Values of maximum atomic spin moment and gap between filled and empty levels calculated for point defects in crystals that contain oxygen

We calculated the maximum atomic spin moment and gap between filled and empty levels of 12 point defects in crystals that contain oxygen with WC in GPAW 26.7.0 and list the results below. Structural relaxation preceded these calculations and used r2SCAN.

| crystal | crystal structure | defect | max. spin moment of an atom (μB) | gap between filled and empty levels (eV) |
|---|---|---|---|---|
| Al2SiO5 | P-1 | Cd-doped, cell of 32 atoms | 0.23 | 0.03 |
| SnO2 | rutile | 3.12% P | 0.31 | 0.00 |
| ScTaO4 | P2_1 | 12.5% N | 0.25 | 0.48 |
| WSnO4 | P2_13 | In-doped, cell of 24 atoms | 0.28 | 0.49 |
| Li2Ti6O13 | C2/m | 7.69% N | 0.26 | 0.08 |
| MgZn5O6 | C222 | Cu-doped, cell of 24 atoms | 0.57 | 0.00 |
| BiFeO3 | R3c | K-doped, cell of 40 atoms | 3.56 | 0.15 |
| LuScTa2O8 | P2 | Ta vacancy (site 1 of 2), cell of 23 atoms | 0.15 | 0.32 |
| ScAl3O6 | R3 | 16.7% N | 0.27 | 0.35 |
| CoH4Cl2O2 | C2/m | 12.5% Te | 2.47 | 0.10 |
| LiIO3 | P6_3 | Co-doped, cell of 30 atoms | 1.85 | 0.30 |
| YTaSi2O8 | I-4 | Si vacancy (site 1 of 2), cell of 23 atoms | 0.43 | 0.11 |

No consistent trend links the maximum atomic spin moment to the gap between filled and empty levels here.